Computed volume per atom and minimum optical phonon frequency for a set of crystals of three elements

The following table gathers calculated values of the volume per atom and minimum optical phonon frequency for 11 crystals of three elements. All of them come from MACE-MPA-0 calculations carried out in MACE.

| crystal | volume per atom (Å³) | min. optical phonon at Γ (cm⁻¹) |
|---|---|---|
| Fe2NiB3 (Cmcm) | 7.817 | 146 |
| AlCoCu (P3m1) | 12.179 | 108 |
| TiCo2Pd (P4mm) | 13.326 | 103 |
| NiCu2Pt (Pmm2) | 12.730 | 96 |
| PtIrW2 (Pmm2) | 15.215 | 86 |
| Co2PdPt (P2_1/m) | 13.531 | 68 |
| Al3CoCu3 (R3m) | 12.937 | 58 |
| In2AsN (Pmn2_1) | 21.669 | 43 |
| Ga2BiSb (R3m) | 31.241 | 42 |
| ZrV3N4 (Pm-3m) | 9.730 | -129 |
| HfTiO4 (Cmmm) | 11.699 | -188 |

The minimum optical phonon frequency does not follow the volume per atom in any recognisable way across this set.

Readers new to such tables should know that negative entries stand for imaginary frequencies. An imaginary frequency means the structure is not stable in the form given.